**Overview of crystals of space group I-4 with calculated effective electron mass, effective hole mass and formation energy**

This table gives calculated values, not measured ones: the effective electron mass, effective hole mass and formation energy of 7 crystals of space group I-4, obtained with PBEsol in GPAW.

```
crystal     electron mass (mₑ)  hole mass (mₑ)  formation energy (eV/atom)
AlIn4SbP4                 0.06             0.2                      −0.239
BeCdSi2P4                 0.33             0.3                      −0.262
YAlAg2H8                  0.34             0.8                      −0.037
Na2SbPN4                  0.39             1.6                      −0.302
SiSnS4                    0.40             0.8                      −0.515
Li2GePbSe4                0.75             0.8                      −0.616
Li2GePbS4                 0.92             0.9                      −0.740
```

Crystals with a higher formation energy mostly have a smaller effective electron mass. YAlAg2H8 departs from this tendency: its formation energy is higher than that of AlIn4SbP4 (−0.037 eV/atom against −0.239 eV/atom), yet its effective electron mass is larger (0.34 mₑ against 0.06 mₑ). Averaged over the 3 crystals that contain phosphorus, the effective electron mass is 0.26 mₑ, compared with 0.60 mₑ for the rest. The largest effective electron mass belongs to Li2GePbS4 (0.92 mₑ), the smallest to AlIn4SbP4 (0.06 mₑ).

Calculations of this kind do not show whether all of these crystals can be made, and some of them exist only on paper.